This table contains 8 crystals of space group I-4. For each, the effective electron mass and volume per atom were calculated with PBEsol in GPAW.

| crystal | electron mass (mₑ) | volume per atom (Å³) |
|---|---|---|
| ZnGa2Te4 | 0.33 | 29.51 |
| ZnGa2S4 | 0.21 | 20.61 |
| ZnGa2Se4 | 0.13 | 23.62 |
| Cd2SiGeP4 | 0.23 | 21.54 |
| MgAg2SiTe4 | 0.10 | 30.25 |
| Si5GeN8 | 0.66 | 9.97 |
| MgCu2SnS4 | 0.09 | 20.30 |
| Mg2SiPbP4 | 0.34 | 23.36 |

Ordering the crystals by effective electron mass gives no recognisable order in the volume per atom. Along ZnGa2S4 0.21 mₑ, ZnGa2Se4 0.13 mₑ, ZnGa2Te4 0.33 mₑ, where only one element changes down its group, the effective electron mass shows no steady trend. The effective electron mass ranges from 0.09 mₑ for MgCu2SnS4 to 0.66 mₑ for Si5GeN8.